Crystals of space group P2_13, calculated shear modulus and band gap

Calculated with r2SCAN in the unnamed plane-wave code: shear modulus and band gap for 9 crystals of space group P2_13.

| crystal | shear modulus (GPa) | band gap (eV) |
|---|---|---|
| SnSO | 21.45 | 0.56 |
| ZrTeO | 43.44 | 1.50 |
| ZrSO | 58.45 | 2.85 |
| HfSO | 64.88 | 3.29 |
| RuGe | 89.62 | 0.18 |
| IrSi | 94.21 | 0.00 |
| RhSi | 95.50 | 0.00 |
| RuSi | 113.59 | 0.29 |
| CoSi | 132.36 | 0.00 |

Shear modulus tends to be lower where band gap is larger. HfSO and SnSO go against this: HfSO has the larger band gap (3.29 eV against 0.56 eV) but the higher shear modulus (64.88 GPa against 21.45 GPa). Down the group, shear modulus falls at each step: CoSi 132.36 GPa, RhSi 95.50 GPa, IrSi 94.21 GPa.